For 9 crystals of space group I-4 that contain sulfur I computed the lattice parameter a and density with SevenNet-l3i5. The calculations were carried out in SevenNet, and the table summarizes the results. The mean atomic mass is given for reference and comes from the chemical formula, not from any calculation.

| crystal | mean atomic mass (u) | a (Å) | density (g/cm³) |
|---|---|---|---|
| BeSO4 | 17.5 | 4.63 | 2.3 |
| ZnAl2S4 | 35.4 | 5.36 | 2.8 |
| AlGaCu2S4 | 44.0 | 5.35 | 3.9 |
| ZnGa2S4 | 47.6 | 5.37 | 3.7 |
| YGaCu2S4 | 51.7 | 5.49 | 4.0 |
| NiCu2SnS4 | 54.1 | 5.38 | 4.6 |
| InAg2BS4 | 58.7 | 5.70 | 4.7 |
| ZnIn2S4 | 60.5 | 5.56 | 4.0 |
| ZnCuAgSnS4 | 60.5 | 5.61 | 4.6 |

Of the crystals in the table, InAg2BS4 has the highest density, 4.7 g/cm³, and BeSO4 has the lowest, 2.3 g/cm³. I observe a general tendency for the lattice parameter a to be larger in crystals whose density is higher, with some exceptions. This does not hold for NiCu2SnS4 and ZnIn2S4. Although NiCu2SnS4 has the higher density (4.6 g/cm³ against 4.0 g/cm³), its lattice parameter a (5.38 Å) is smaller than that of ZnIn2S4 (5.56 Å). Splitting the table, the 4 crystals that contain copper average 4.3 g/cm³ in density, while the others average 3.5 g/cm³.

I note that such calculations cannot tell whether each of these crystals can actually be made, and some exist only as hypothetical structures.